Using VASP 6.6.1 at the PBEsol level, the mean nearest-neighbour distance and band gap were worked out for 18 crystals of space group P2_1/c that contain silicon, as the table shows.

```
crystal     mean nearest-neighbour distance (Å)  band gap (eV)
SiP2O7                                    1.548            5.2
SiTe2O6                                   1.816            3.5
Sc2ZnSiO6                                 1.871            4.3
HfSiO4                                    1.826            3.1
SnSiO4                                    1.822            2.1
Zn2SiSnO6                                 1.870            2.1
Pd2SiGe                                   2.453            0.0
HfZn2SiO6                                 1.869            3.3
Y2Si2O7                                   1.746            5.0
SiSnSe4                                   2.506            0.0
SiAs2O7                                   1.704            2.3
TiSiO4                                    1.802            1.5
Ca2SiO4                                   1.829            4.8
TiCo2NiSi2                                2.298            0.0
SiO2                                      1.616            5.6
SiPb2Se4                                  2.469            1.5
ZrSiO4                                    1.825            2.6
MgSiO3                                    1.701            4.7
```

Along the series TiSiO4 1.5 eV, ZrSiO4 2.6 eV, HfSiO4 3.1 eV, in which one element moved down a group of the periodic table, the band gap rose at every step. Where the band gap was larger, the mean nearest-neighbour distance was usually smaller. The tendency did not hold for Sc2ZnSiO6 and TiSiO4. Although Sc2ZnSiO6 had the larger band gap, 4.3 eV against 1.5 eV, its mean nearest-neighbour distance was larger (1.871 Å against 1.802 Å). The calculations left open whether all of these crystals could be made. A few existed only as predictions on paper.